# Crystals of space group P3m1 that contain nitrogen: effective electron mass, effective hole mass and minimum direct gap

The following table gives effective electron mass, effective hole mass and minimum direct gap for 6 crystals of space group P3m1 that contain nitrogen. These are calculated values, obtained with SIESTA at the PBE level. The geometries used here are those obtained from an earlier relaxation with r2SCAN.

```
crystal	electron mass (mₑ)	hole mass (mₑ)	minimum direct gap (eV)
ScIn2BN4	0.20	0.424	0.8
InAlN2	0.14	0.446	0.5
Ga2InBN4	0.19	0.462	1.1
GaAlN2	0.27	0.664	2.7
YGa2BN4	0.22	0.748	1.8
ScGa2BN4	0.76	0.789	2.6
```

A larger minimum direct gap tends to go with a larger effective electron mass, although not in every case. This does not hold for every pair. Ga2InBN4 has the larger minimum direct gap (1.1 eV against 0.8 eV for ScIn2BN4), yet its effective electron mass is smaller: 0.19 mₑ against 0.20 mₑ. For minimum direct gap, the extremes are GaAlN2 at 2.7 eV and InAlN2 at 0.5 eV, the former being the largest and the latter the smallest in the table.